Set: 10 crystals of space group P3m1. Quantities: mean nearest-neighbour distance and density. Source: PBEsol calculations in Quantum ESPRESSO 7.5. The column of mean atomic mass needs no calculation. The formula fixes it. Calculations of this kind do not show whether all of these crystals can be made. Some of them exist only on paper.

```
crystal      mean atomic mass (u)  mean nearest-neighbour distance (Å)  density (g/cm³)
Si7Sn9                         79                                2.570             4.75
MnCoNi2                        58                                2.405             9.34
Zn3Cd3Te5S                    100                                2.625             5.65
Ga2In4Sb3P3                    88                                2.568             5.24
Al5GaAs3P3                     44                                2.393             3.35
Al2RhIr                        87                                2.497            10.12
ZrTiVN3                        39                                2.117             6.54
Mg2SeS                         40                                2.477             2.73
TaNb4CN4                       62                                2.208             9.59
Hf2VCN2                        75                                2.167            11.63
```

Of all entries, Zn3Cd3Te5S shows the largest mean nearest-neighbour distance, 2.625 Å. At the other end is ZrTiVN3, with 2.117 Å. A larger mean nearest-neighbour distance usually goes with a higher mean atomic mass in this table. The trend fails for Mg2SeS against Hf2VCN2. Mean nearest-neighbour distance: 2.477 Å and 2.167 Å. Mean atomic mass: 40 u and 75 u. The mean atomic mass of Mg2SeS is lower despite the larger mean nearest-neighbour distance. Mean nearest-neighbour distance: 2.497 Å for Al2RhIr, 2.477 Å for Mg2SeS. Mean atomic mass: 87 u and 40 u. Close in the first, clearly apart in the second.